## Calculated values: formation energy and maximum atomic spin moment of crystals that contain cobalt

The following 17 crystals that contain cobalt are shown with formation energy and maximum atomic spin moment. The calculations used PBE+U and were run in VASP. The mean atomic mass comes from the chemical formula, not from the calculations.

```
crystal      structure  mean atomic mass (u)  formation energy (eV/atom)  max. spin moment of an atom (μB)
Ca4Co3F14        P-62m                 28.72                       -3.34                               2.8
Li2InCoF7         Ima2                 29.15                       -2.80                               2.8
Fe2CoF9          P-3m1                 28.47                       -2.51                               4.4
KCo2F5            Imma                 31.49                       -2.47                               2.8
Sr2YCo3O8       I4/mcm                 40.64                       -2.35                               2.9
TiCo2O4           Imma                 32.82                       -2.25                               2.7
KCo4F13            I-4                 28.99                       -2.18                               3.2
Li2NbCo3O8      P6_3mc                 29.40                       -1.99                               0.0
Cr4Fe7CoO16      P-4m2                 32.64                       -1.92                               4.3
MnCo3Ge2O8        Imma                 36.07                       -1.76                               4.6
GaCo2O4       I4_1/amd                 35.94                       -1.62                               2.9
LiCo3Ru4O12       Im-3                 39.00                       -1.42                               2.4
TlCo2BiO6         P4mm                 62.72                       -1.21                               2.9
Eu3Co4Si4         Immm                 73.09                       -0.38                               6.7
Gd2Ga2Co15        R-3m                 70.42                       -0.11                               7.0
Gd2Mn12Co5        R-3m                 66.76                        0.04                               7.0
Gd3TiCo           C2/m                115.71                        0.06                               7.1
```

The formation energy ranges from -3.34 eV/atom for Ca4Co3F14 to 0.06 eV/atom for Gd3TiCo. The mean atomic mass and the formation energy tend to go together. A higher mean atomic mass usually comes with a higher formation energy. Compare Sr2YCo3O8 and Cr4Fe7CoO16. The mean atomic mass is higher for Sr2YCo3O8 (40.64 u) than for Cr4Fe7CoO16 (32.64 u). The formation energy is lower for Sr2YCo3O8 (-2.35 eV/atom) than for Cr4Fe7CoO16 (-1.92 eV/atom). Averaged over the 3 crystals that contain gadolinium, the formation energy is 0.00 eV/atom. For the others it is -2.01 eV/atom.